## Maximum atomic spin moment and formation energy of crystals of space group R-3 that contain oxygen from calculation

This table holds calculated values, not measured ones: the maximum atomic spin moment and formation energy of 16 crystals of space group R-3 that contain oxygen, obtained with PBE+U in VASP 6.6.1.

| crystal | max. spin moment of an atom (μB) | formation energy (eV/atom) |
|---|---|---|
| Ni6MoO12 | 1.51 | -1.042 |
| NaLaNi6O8 | 1.75 | -1.370 |
| FeAg2C2O6 | 3.77 | -1.371 |
| MnCuO3 | 3.37 | -1.429 |
| Rb6CoIr3O12 | 0.87 | -1.507 |
| NaLuCo6O8 | 2.61 | -1.606 |
| NaMn8O13 | 4.03 | -1.930 |
| KV4Co3O12 | 2.67 | -2.025 |
| LiTi2Mn6O13 | 4.08 | -2.364 |
| SrV2Mn2O8 | 4.57 | -2.507 |
| La2CoNiO6 | 1.70 | -2.594 |
| Ba2NiB6O12 | 1.82 | -2.876 |
| Ca2MnB6O12 | 4.65 | -2.918 |
| Sr2MnB6O12 | 4.65 | -2.950 |
| Ba2MnB6O12 | 4.66 | -2.965 |
| Gd3YO6 | 6.84 | -3.898 |

On the whole, the maximum atomic spin moment is smaller where the formation energy is higher, though not in every case. Compare FeAg2C2O6 with La2CoNiO6. Although FeAg2C2O6 has the higher formation energy, -1.371 eV/atom against -2.594 eV/atom, its maximum atomic spin moment of 3.77 μB is larger than that of La2CoNiO6, 1.70 μB.

Compare Ba2NiB6O12 with Ca2MnB6O12. With -2.876 eV/atom and -2.918 eV/atom, the two are almost alike in formation energy, yet the maximum atomic spin moment is 1.82 μB for Ba2NiB6O12 and 4.65 μB for Ca2MnB6O12. Of all the crystals here, Gd3YO6 has the largest maximum atomic spin moment (6.84 μB), while Rb6CoIr3O12 has the smallest (0.87 μB).